Data set on crystals that contain sulfur, with effective electron mass and effective hole mass

LDA (VWN) calculations in FLEUR gave the effective electron mass and effective hole mass listed here for 12 crystals that contain sulfur. The structures used here came from an earlier relaxation with rev-vdW-DF2.

```
crystal            electron mass (mₑ)  hole mass (mₑ)
Pb2SeS (Amm2)                   0.132           0.212
Ge2SeS (Pmn2_1)                 0.275           0.308
Sn4SeS3 (Pm)                    0.205           0.344
GeBiSb3S7 (P3m1)                0.217           0.374
GeBi2Sb2S7 (P3m1)               0.199           0.402
Ge2SeS (P2_1/m)                 0.240           0.464
WS2 (P6_3/mmc)                  0.519           0.684
MgSnS2 (P4mm)                   0.347           0.710
ZrSnS4 (P-3m1)                  0.465           0.718
MoS2 (P6_3/mmc)                 0.597           0.765
HfSnS4 (P-3m1)                  0.429           0.770
Ge3PbTe3S (Pm)                  0.458           0.847
```

In effective electron mass, the table spanned 0.132 mₑ (Pb2SeS) to 0.597 mₑ (MoS2). Where the effective hole mass was larger, the effective electron mass was mostly larger too.

GeBi2Sb2S7 and Ge2SeS (Pmn2_1) did not fit the tendency. GeBi2Sb2S7 had the larger effective hole mass, 0.402 mₑ against 0.308 mₑ, and still the smaller effective electron mass, 0.199 mₑ against 0.275 mₑ. The 4 crystals that contain selenium had a mean effective electron mass of 0.213 mₑ, the others one of 0.404 mₑ.